# Properties of crystals of space group P4_2/mnm: static permittivity, density, minimum optical phonon frequency and lattice parameter a

This table contains static permittivity, density, minimum optical phonon frequency and lattice parameter a of 6 crystals of space group P4_2/mnm, computed at the PBE level with the unnamed code.

```
crystal  static relative permittivity  density (g/cm³)  min. optical phonon at Γ (cm⁻¹)  a (Å)
CdF2                             7.65            5.198                             46.1   5.20
ZnF2                             8.61            4.691                             71.4   4.80
SiO2                            11.85            4.133                            221.2   4.24
MgF2                             5.63            3.031                             92.5   4.70
Li2TiF6                         10.87            2.894                             76.2   4.72
BeO                              7.14            2.850                            187.0   4.64
```

Across the table, the density shows no clear dependence on the static permittivity.